Formation energy and elastic constant C12 of crystals that contain indium

Listed below are 9 crystals that contain indium together with their formation energy and elastic constant C12. All values were calculated with SevenNet-l3i5 using SevenNet 0.13.0.

<table>
<tr><th>crystal</th><th>structure</th><th>formation energy (eV/atom)</th><th>C12 (GPa)</th></tr>
<tr><td>In3AuP2Te2</td><td>P-4m2</td><td>−0.2278</td><td>26</td></tr>
<tr><td>AlGa3In2P6</td><td>P3m1</td><td>−0.3662</td><td>37</td></tr>
<tr><td>In2PF</td><td>P4/nmm</td><td>−0.8618</td><td>42</td></tr>
<tr><td>In3CuAu2</td><td>P-3m1</td><td>−0.1714</td><td>63</td></tr>
<tr><td>AlGaIn2S6</td><td>R3</td><td>−0.6281</td><td>73</td></tr>
<tr><td>InAu2Pd</td><td>P3m1</td><td>−0.1176</td><td>80</td></tr>
<tr><td>Mg2Al3InO8</td><td>R-3m</td><td>−2.6531</td><td>106</td></tr>
<tr><td>InCoAu</td><td>P6_3/mmc</td><td>0.1413</td><td>138</td></tr>
<tr><td>Hf3InN4</td><td>Pm-3m</td><td>−1.1762</td><td>179</td></tr>
</table>

Between elastic constant C12 and formation energy, no clear connection can be made out for these crystals.